We calculated the minimum direct gap and electron affinity of 11 films that contain zinc with LDA, using GPAW. The results are listed below. All structures had been relaxed beforehand with PBE.

| crystal | crystal structure | film | minimum direct gap (eV) | electron affinity (eV) |
|---|---|---|---|---|
| ZnP2(001) | P2_1/c | 11.2 Å | 0.3 | 5.02 |
| ZnCdHgTe3(010) | Imm2 | 9.2 Å | 1.0 | 4.39 |
| ZnO(10-10) | wurtzite | 8.5 Å | 1.0 | 5.25 |
| ZnGeP2(110) | I-42d | 7.8 Å | 1.0 | 4.88 |
| ZnHg2SeS2(11-20) | P3m1 | 6.2 Å | 1.1 | 4.84 |
| ZnSiN2(11-20) | P3m1 | 4.6 Å | 1.2 | 4.78 |
| ZnCd2Te3(11-20) | P3m1 | 9.2 Å | 1.4 | 4.14 |
| Zn2Hg3Te4Se(010) | Cm | 4.5 Å | 1.6 | 3.80 |
| Zn3TeSeS(010) | Cm | 8.2 Å | 1.9 | 4.02 |
| ZnTe(11-20) | wurtzite | 8.7 Å | 1.9 | 3.70 |
| ZnS(11-20) | wurtzite | 7.7 Å | 2.5 | 3.99 |

Of all entries, ZnO(10-10) has the largest electron affinity (5.25 eV) and ZnTe(11-20) the smallest electron affinity (3.70 eV). Crystals with a larger electron affinity mostly have a smaller minimum direct gap.

ZnHg2SeS2(11-20) and ZnCdHgTe3(010) go against this tendency. ZnHg2SeS2(11-20) has the larger electron affinity (4.84 eV against 4.39 eV), yet its minimum direct gap is larger: 1.1 eV against 1.0 eV. The mean electron affinity is 4.01 eV among the 5 crystals that contain tellurium and 4.79 eV among the rest.